**Crystals that contain nitrogen: band gaps**

Calculations with LDA in GPAW 26.7.0 give the band gaps shown here. The set holds 13 crystals that contain nitrogen. The geometry was not relaxed here. That step used PBEsol beforehand. One column is different. The mean atomic mass comes from the formula, not from the calculations.

| crystal | band gap (eV) | mean atomic mass (u) |
|---|---|---|
| KNa2N9 (C2/m) | 3.98 | 17.60 |
| AlBN2 (R3m) | 3.05 | 16.45 |
| AlGa5N6 (P3m1) | 2.33 | 38.30 |
| Li2PCN (I4mm) | 1.89 | 14.17 |
| Zn3Si2GeN6 (C2/m) | 1.46 | 34.08 |
| Sc3In2N5 (Immm) | 1.04 | 43.45 |
| B2PN (P-4m2) | 0.38 | 16.65 |
| Zr2Ta2PC2N (P4/mmm) | 0.00 | 76.67 |
| AlPN2 (P-4m2) | 0.00 | 21.49 |
| Ga2AsN (Pm) | 0.00 | 57.09 |
| Mg4ReN4 (P-43m) | 0.00 | 37.72 |
| ZrHfN2 (P2/m) | 0.00 | 74.43 |
| GaIn3N4 (P-4m2) | 0.00 | 58.78 |

Look at mean atomic mass and band gap side by side. A higher mean atomic mass usually comes with a smaller band gap. AlGa5N6 goes against this. Its mean atomic mass is higher than that of B2PN, 38.30 u against 16.65 u. Yet its band gap is larger: 2.33 eV against 0.38 eV. AlBN2 and B2PN have nearly the same mean atomic mass, 16.45 u and 16.65 u. Their band gap differs clearly: 3.05 eV against 0.38 eV.

Keep in mind that LDA band gaps usually come out smaller than measured band gaps.